# Crystals of four elements: calculated formation energy and density

Calculations with PBEsol in VASP have given us the formation energy and density of 14 crystals of four elements, which are set out in the table below.

```
crystal             formation energy (eV/atom)  density (g/cm³)
GaInSbP (C2/m)                            0.08             6.56
Al2Ga5InAs8 (Cm)                         -0.31             4.95
MgZn2Hg3Te6 (P3m1)                       -0.31             6.54
HfNbAl4C5 (R3m)                          -0.35             5.81
Sn5TeSe2S2 (R-3m)                        -0.41             6.00
GaInCdSe4 (P222)                         -0.55             5.41
CoPt3Si2Ge2 (Pm)                         -0.59            12.03
TiVMoSi6 (P2)                            -0.62             5.09
Sc2Al2GaP5 (Imm2)                        -0.64             2.76
Mg2InCuSe4 (P1)                          -0.77             4.48
CaSn3SeS3 (P4/mmm)                       -0.87             4.91
Nb3Au2TeS6 (P-62m)                       -0.88             7.41
TaNbMoP3 (P-6)                           -0.95             8.51
Sr2TiIrO6 (P4/mmm)                       -2.50             7.08
```

As far as this table shows, the density and the formation energy vary independently of each other. The highest formation energy in the table belongs to GaInSbP (0.08 eV/atom), and the lowest to Sr2TiIrO6 (-2.50 eV/atom).